Computed mean nearest-neighbour distance, formation energy and density for a set of crystals that contain copper

Listed below are 12 crystals that contain copper with their mean nearest-neighbour distance, formation energy and density, calculated in VASP at the PBE level. The calculations do not determine the mean atomic mass, which the formula gives.

<table>
<tr><th>crystal</th><th>structure</th><th>mean atomic mass (u)</th><th>mean nearest-neighbour distance (Å)</th><th>formation energy (eV/atom)</th><th>density (g/cm³)</th></tr>
<tr><td>CaCu2O3</td><td>Pmmn</td><td>35.86</td><td>1.9468</td><td>−1.380</td><td>4.6</td></tr>
<tr><td>MgCu2SiS4</td><td>Pmn2_1</td><td>38.47</td><td>2.2314</td><td>−0.712</td><td>3.4</td></tr>
<tr><td>Mg4Cu4AsP3</td><td>P-43m</td><td>43.27</td><td>2.5366</td><td>−0.365</td><td>4.2</td></tr>
<tr><td>AlCuMo2S8</td><td>P2</td><td>44.91</td><td>2.3362</td><td>−0.376</td><td>4.2</td></tr>
<tr><td>AlCu7</td><td>P2/m</td><td>58.98</td><td>2.5744</td><td>−0.065</td><td>7.9</td></tr>
<tr><td>Al3Cu3Ru2</td><td>P-6m2</td><td>59.22</td><td>2.4629</td><td>−0.135</td><td>6.7</td></tr>
<tr><td>Al12CuPt3</td><td>Im-3m</td><td>60.79</td><td>2.7567</td><td>−0.360</td><td>6.6</td></tr>
<tr><td>GaCuAsBr</td><td>I2_12_12_1</td><td>72.02</td><td>2.4400</td><td>−0.237</td><td>4.8</td></tr>
<tr><td>Co2NiCu4Pt</td><td>P4mm</td><td>78.23</td><td>2.5263</td><td>0.035</td><td>10.7</td></tr>
<tr><td>Cu2Te</td><td>Imm2</td><td>84.90</td><td>2.5248</td><td>0.105</td><td>6.5</td></tr>
<tr><td>GaNiCuPt</td><td>F-43m</td><td>96.76</td><td>2.5812</td><td>−0.342</td><td>12.1</td></tr>
<tr><td>CuAu2Pt3</td><td>C2/m</td><td>173.79</td><td>2.7357</td><td>−0.043</td><td>18.3</td></tr>
</table>

- Ordering the crystals by mean nearest-neighbour distance shows that the density is generally higher where the mean nearest-neighbour distance is larger.
- Compared with Al3Cu3Ru2, Mg4Cu4AsP3 has a larger mean nearest-neighbour distance (2.5366 Å against 2.4629 Å) but a density that is lower (4.2 g/cm³ against 6.7 g/cm³). This pair runs against the tendency.
- For Al12CuPt3 and CuAu2Pt3, the mean nearest-neighbour distance nearly coincides (2.7567 Å, 2.7357 Å), while the density separates them (6.6 g/cm³, 18.3 g/cm³).
- The mean nearest-neighbour distance is largest for Al12CuPt3, at 2.7567 Å, and smallest for CaCu2O3, at 1.9468 Å.